Calculated maximum atomic spin moment and maximum gap near the Fermi level of point defects in crystals that contain strontium

This table collects 7 point defects in crystals that contain strontium together with their maximum atomic spin moment and maximum gap near the Fermi level. The values come from calculations with r2SCAN+D3(BJ)-ATM, run in the unnamed code. The crystal structures themselves come from an earlier relaxation with r2SCAN, a separate method.

| crystal | crystal structure | defect | max. spin moment of an atom (μB) | max. gap near the Fermi level (eV) |
|---|---|---|---|---|
| Sr6AlGaN6 | P-6 | C-doped, cell of 28 atoms | 0.46 | 0.501 |
| SrRuP2O8 | C2/m | Ge-doped, cell of 36 atoms | 1.43 | 0.753 |
| Sr2Ti3O8 | C2/m | Ta-doped, cell of 26 atoms | 0.44 | 3.172 |
| Sr2HfSnO6 | C2/m | Sr vacancy, cell of 29 atoms | 0.19 | 4.846 |
| Sr2ZnMoO6 | I4/m | O vacancy (6-fold site), cell of 29 atoms | 0.47 | 1.880 |
| SrBiClO2 | Cmcm | 25% Se | 0.43 | 2.957 |
| Ba2SrTi3O9 | Pm | Ba vacancy (site 1 of 2), cell of 29 atoms | 0.24 | 2.290 |

The largest maximum atomic spin moment belongs to Ge-doped SrRuP2O8 (1.43 μB), and the smallest to the Sr vacancy in Sr2HfSnO6 (0.19 μB). There is a tendency here: a larger maximum gap near the Fermi level usually goes along with a smaller maximum atomic spin moment. Here is one case that does not fit: the maximum gap near the Fermi level is 3.172 eV for Ta-doped Sr2Ti3O8 and 2.290 eV for the Ba vacancy in Ba2SrTi3O9, while the maximum atomic spin moment is 0.44 μB for Ta-doped Sr2Ti3O8 and 0.24 μB for the Ba vacancy in Ba2SrTi3O9, so Ta-doped Sr2Ti3O8 has the larger maximum atomic spin moment of the two.